### Computed volume per atom, band gap and formation energy for a set of crystals of space group Pm that contain nitrogen

Values of volume per atom, band gap and formation energy are given for 9 crystals of space group Pm that contain nitrogen. They were obtained from r2SCAN calculations run in the unnamed plane-wave code. The mean atomic mass is fixed by the formula and does not depend on the calculations.

| crystal | mean atomic mass (u) | volume per atom (Å³) | band gap (eV) | formation energy (eV/atom) |
|---|---|---|---|---|
| TiSi2Ge3N8 | 31.00 | 11.918 | 2.5 | -0.73 |
| ZrSi2Ge3N8 | 34.10 | 12.431 | 2.8 | -0.69 |
| HfSi2Ge3N8 | 40.33 | 12.372 | 2.9 | -0.71 |
| GaIn2BN4 | 45.78 | 12.038 | 0.9 | -0.12 |
| Ge3Sn3N8 | 49.01 | 14.423 | 1.2 | 0.08 |
| Ta3Al3N8 | 52.56 | 13.272 | 1.8 | -1.19 |
| Ga6In2As5N3 | 66.54 | 18.934 | 0.0 | -0.22 |
| W3Mo5N8 | 71.46 | 10.028 | 0.0 | -0.41 |
| ZrHfCN | 73.93 | 12.312 | 0.0 | -1.57 |

- A larger band gap mostly goes with a lower mean atomic mass in these crystals.
- The trend does not hold for HfSi2Ge3N8 relative to TiSi2Ge3N8: band gap 2.9 eV against 2.5 eV, mean atomic mass 40.33 u against 31.00 u. The crystal with the larger band gap thus has the higher mean atomic mass.
- Values of band gap along a group: TiSi2Ge3N8 2.5 eV, ZrSi2Ge3N8 2.8 eV, HfSi2Ge3N8 2.9 eV. Each step down the group increases the band gap.
- Crystals that contain silicon (3 in the table) average 2.7 eV in band gap, against 0.7 eV for the others.

Whether each of these crystals can actually be made is not determined by such calculations, and some are known only on paper.